For 16 crystals that contain antimony, the volume per atom, density and maximum zone-centre phonon frequency without LO shift were calculated with GFN1-xTB, using tblite 0.8.0. The values are collected below.

| crystal | structure | volume per atom (Å³) | density (g/cm³) | max. phonon at Γ, no LO shift (cm⁻¹) |
|---|---|---|---|---|
| Ga2In2SbAs3 | R3m | 26.59 | 5.587 | 246.5 |
| In6SbAs3P2 | Cm | 28.38 | 5.351 | 336.3 |
| In5SbAs2P2 | I-4m2 | 28.56 | 5.278 | 333.6 |
| In4SbAsP2 | P-42m | 28.65 | 5.200 | 321.8 |
| Ga5SbAs4 | I-4m2 | 25.05 | 5.105 | 240.6 |
| AlGa5SbAs5 | Pm | 24.42 | 4.940 | 345.1 |
| Ga7SbAs5P | R3m | 24.51 | 4.915 | 315.6 |
| In5SbP4 | I-4 | 27.77 | 4.901 | 345.5 |
| Ga4SbAs2P | Pmm2 | 24.74 | 4.878 | 301.0 |
| Ga4SbAs2P | P-42m | 24.81 | 4.865 | 281.0 |
| Ga4SbAs2P | Amm2 | 24.81 | 4.865 | 283.7 |
| B5SbAs2P2 | Imm2 | 13.24 | 4.860 | 753.0 |
| Al2Ga2SbAs3 | R3m | 23.92 | 4.686 | 338.5 |
| Al3Ga2SbAs4 | I-4m2 | 23.37 | 4.561 | 371.1 |
| Al5SbAs3P | R3m | 22.21 | 3.831 | 409.5 |
| Al4SbP3 | R3m | 22.36 | 2.995 | 457.1 |

The volume per atom ranges from 13.24 Å³ for B5SbAs2P2 up to 28.65 Å³ for In4SbAsP2. As a tendency, the crystals with the larger volumes per atom are also those with the higher densities, with some exceptions.

Compare Ga4SbAs2P (P-42m) and AlGa5SbAs5: the volume per atom is 24.81 Å³ for Ga4SbAs2P (P-42m) and 24.42 Å³ for AlGa5SbAs5, while the density is 4.865 g/cm³ and 4.940 g/cm³. So here the larger volume per atom goes with the lower density. To get the density, divide the mean atomic mass (in u) by the volume per atom (in Å³) and multiply by 1.6605. The result is in g/cm³. Split by whether they contain indium, the crystals give mean volumes per atom of 27.99 Å³ (the 5 that do) and 23.04 Å³ (the rest).